The following data cover 10 crystals of space group P-1. For each, the table gives the transverse speed of sound, lattice parameter b and shear modulus, calculated with PBEsol in the unnamed code.

```
crystal,transverse speed of sound (km/s),b (Å),shear modulus (GPa)
NaLi3PbO4,2.69,6.26,37.85
NbAsO4,2.83,7.56,38.32
Na4CuPdF8,2.05,5.80,16.17
RbAuIBr2,0.96,7.64,5.03
LuV4AgO12,2.31,7.10,22.82
RbKAs2F12,1.35,5.00,6.30
Sr3Cu2PbO6,2.78,7.00,51.54
ZrGe2SnO8,4.29,4.94,122.82
TaW12Mo,2.82,5.24,148.74
TaNbW2Si8,4.44,6.45,170.18
```

The transverse speed of sound and the shear modulus tend to go together here. Where the transverse speed of sound is higher, the shear modulus is mostly higher as well. NbAsO4 and Sr3Cu2PbO6 show an exception. The transverse speed of sound is higher for NbAsO4 (2.83 km/s, against 2.78 km/s for Sr3Cu2PbO6), yet the shear modulus of NbAsO4 is lower: 38.32 GPa against 51.54 GPa. NbAsO4 and TaW12Mo have nearly the same transverse speed of sound (2.83 km/s and 2.82 km/s), but clearly different shear moduli: 38.32 GPa and 148.74 GPa.